Results for point defects in crystals that contain silicon: distance to the site's neighbours, change in volume per atom and substitution energy

For 10 point defects in crystals that contain silicon we compute the distance to the site's neighbours, change in volume per atom and substitution energy with PBEsol in Quantum ESPRESSO. The table gives the values.

| crystal | crystal structure | defect | mean distance to neighbours (Å) | change in volume (%) | substitution energy (eV) |
|---|---|---|---|---|---|
| Si7C | P-43m | P-doped, cell of 32 atoms | 2.005 | −0.483 | 0.1 |
| Si2SnN4 | P2_1/m | Sb-doped, cell of 28 atoms | 2.011 | 4.436 | 5.8 |
| HfSi4C5 | I-4 | B-doped, cell of 40 atoms | 2.016 | 1.072 | 1.8 |
| CoMoSi | half-Heusler | V-doped, cell of 24 atoms | 2.340 | −0.851 | −1.1 |
| HfCoSi | half-Heusler | W-doped, cell of 24 atoms | 2.353 | −1.796 | 0.0 |
| Ca2Si | Pnma | Co-doped, cell of 24 atoms | 2.492 | −3.809 | 2.1 |
| NiSi3P4 | Fmm2 | Tl-doped, +0.75% biaxial strain in the (110) plane, cell of 32 atoms | 2.514 | 1.369 | 1.7 |
| SiGe5 | P3m1 | In-doped, cell of 24 atoms | 2.572 | 2.444 | 0.7 |
| Hf2ZnCuSi4 | P-4m2 | Cd-doped, cell of 32 atoms | 2.619 | 1.450 | 1.1 |
| Zr3HfSi4S4 | I4mm | Cl-doped, cell of 24 atoms | 2.725 | 0.400 | 0.9 |

The change in volume per atom does not follow the distance to the site's neighbours in any clear way across these crystals. Cl-doped Zr3HfSi4S4 has the largest distance to the site's neighbours in the table (2.725 Å), and P-doped Si7C has the smallest distance to the site's neighbours (2.005 Å). Co-doped Ca2Si and Tl-doped NiSi3P4 have nearly the same distance to the site's neighbours (2.492 Å and 2.514 Å), but clearly different values of the change in volume per atom (−3.809 % and 1.369 %).

The protocol considers neutral defects only and references their energies to the pure elements for the exchanged atoms.